The table lists minimum optical phonon frequency and lattice parameter a for 11 crystals of space group I-42m that contain sulfur, calculated with PET-OMAD-S in UPET.

| crystal | min. optical phonon at Γ (cm⁻¹) | a (Å) |
|---|---|---|
| Hf3TiS8 | −54 | 6.0851 |
| Au3PS4 | −33 | 5.5389 |
| Au3AsS4 | −31 | 5.6539 |
| Ag3PS4 | 29 | 5.5604 |
| NaAg2SbS4 | 34 | 6.1954 |
| Cu2HgSiS4 | 43 | 5.3998 |
| VCu3S4 | 68 | 5.1831 |
| GaInCu2S4 | 69 | 5.4042 |
| Cu3PS4 | 71 | 5.1433 |
| Cu2ZnSnS4 | 73 | 5.3713 |
| Li2ZnSnS4 | 88 | 5.3950 |

Sorting by lattice parameter a roughly reverses the order by minimum optical phonon frequency: the larger the lattice parameter a, the lower the minimum optical phonon frequency, on the whole. Compare NaAg2SbS4 with Au3PS4: the lattice parameter a of NaAg2SbS4 is larger at 6.1954 Å (against 5.5389 Å), but its minimum optical phonon frequency of 34 cm⁻¹ is higher than the −33 cm⁻¹ of Au3PS4. Going down the group, the lattice parameter a does not change in one direction: Cu3PS4 5.1433 Å, Ag3PS4 5.5604 Å, Au3PS4 5.5389 Å. The crystals Au3PS4 and Ag3PS4 have nearly the same lattice parameter a, 5.5389 Å and 5.5604 Å, but clearly different minimum optical phonon frequencies, −33 cm⁻¹ and 29 cm⁻¹. Of the crystals listed, 5 contain copper. Their mean lattice parameter a is 5.3003 Å, that of the others 5.7381 Å. Negative entries in the table mark imaginary frequencies. They show that this form of the structure is not stable.